# Screening single layers by electron affinity, band gap and in-plane Young's modulus

The electron affinity, band gap and in-plane Young's modulus shown below for 6 single layers were calculated with PBE+D4, with every run done in VASP 6.6.1.

| crystal | electron affinity (eV) | band gap (eV) | in-plane Young's modulus (N/m) |
|---|---|---|---|
| As | 3.8 | 0.273 | 37.46 |
| P | 4.2 | 0.734 | 57.72 |
| Bi2Se3 | 5.0 | 0.937 | 62.65 |
| Sb2Se3 | 4.8 | 0.587 | 68.51 |
| Bi2S3 | 5.3 | 1.140 | 69.30 |
| Sb2S3 | 5.1 | 0.753 | 74.21 |

At the two ends of the band gap range stand Bi2S3, at the top with 1.140 eV, and As, at the bottom with 0.273 eV. Sorting the table by band gap shows the electron affinity mostly increasing along with it. Compare P and Sb2Se3. The band gap of P (0.734 eV) is larger than that of Sb2Se3 (0.587 eV), but the electron affinity of P (4.2 eV) is smaller than that of Sb2Se3 (4.8 eV).